The following table holds calculated values. It gives the formation energy, volume per atom and density for 9 crystals of space group P2/m that contain oxygen. The calculations used PBEsol in the unnamed plane-wave code. The mean atomic mass is not a result of the calculations. It follows from the formula of each crystal.

```
crystal,formation energy (eV/atom),volume per atom (Å³),density (g/cm³),mean atomic mass (u)
AlGaCu2O4,-1.738,10.406,5.741,35.97
TiNb3O8,-2.728,11.328,5.553,37.88
Zr2HfTiO8,-3.354,12.047,6.166,44.73
GeSn3O8,-1.709,11.474,6.714,46.40
HfTiW2O8,-2.518,11.297,8.844,60.17
ZrHfW2O8,-2.528,11.901,8.899,63.78
HfTaW2O8,-2.385,11.587,10.212,71.26
ZnCoPt2O4,-0.883,10.643,11.282,72.31
CoHgPt2O4,-0.429,12.170,12.173,89.21
```

The highest density belongs to CoHgPt2O4. The lowest density belongs to TiNb3O8. The table shows a tendency. The density mostly grows with the mean atomic mass.

Compare TiNb3O8 with AlGaCu2O4. The mean atomic mass is higher for TiNb3O8 (37.88 u against 35.97 u). The density is lower for TiNb3O8 (5.553 g/cm³ against 5.741 g/cm³). This runs against the tendency. Why is TiNb3O8 the less dense crystal? Its atoms are heavier than those of AlGaCu2O4. But they also occupy more space, with 11.328 Å³ per atom against 10.406 Å³. Density equals mean atomic mass over volume per atom. The larger volume outweighs the larger mass. Of the crystals in the table, 3 contain titanium. For these, the density averages 6.854 g/cm³. For the rest, it averages 9.170 g/cm³.